**Table of formation energy and net spin moment per atom: crystals with the spinel structure**

Below are formation energy and net spin moment per atom for 15 crystals with the spinel structure. The values come from PBE calculations run in VASP. Mean atomic masses come from the formulas, not from the calculations.

| crystal | formation energy (eV/atom) | net moment per atom (μB) | mean atomic mass (u) |
|---|---|---|---|
| Mn2ZnTe4 | -0.236 | 1.12 | 98 |
| Mn2NiTe4 | -0.206 | 0.86 | 97 |
| V2ZnSe4 | -0.650 | 0.57 | 69 |
| CaNi2Se4 | -0.485 | 0.23 | 68 |
| CaFe2Se4 | -0.456 | 0.29 | 67 |
| In2FeS4 | -0.448 | 0.57 | 59 |
| Mn2CdS4 | -0.542 | 1.14 | 50 |
| Cr2CdS4 | -0.704 | 0.86 | 49 |
| ZnCr2S4 | -0.760 | 0.86 | 43 |
| Mn2NiS4 | -0.607 | 0.72 | 42 |
| Mn2GeO4 | -1.477 | 1.41 | 35 |
| Co2CuO4 | -0.982 | 0.14 | 35 |
| Cr2GeO4 | -1.630 | 0.86 | 34 |
| Fe2CoO4 | -1.106 | 0.71 | 34 |
| Ti2GeO4 | -2.231 | 0.23 | 33 |

In this table, net spin moment per atom and mean atomic mass show no clear relation. Nearly equal net spin moment per atom (1.12 μB for Mn2ZnTe4, 1.14 μB for Mn2CdS4) comes here with clearly different mean atomic mass, 98 u against 50 u.

The net spin moment per atom ranges from 0.14 μB for Co2CuO4 to 1.41 μB for Mn2GeO4. Mean net spin moment per atom: 1.05 μB for the 5 crystals that contain manganese, 0.53 μB for the others.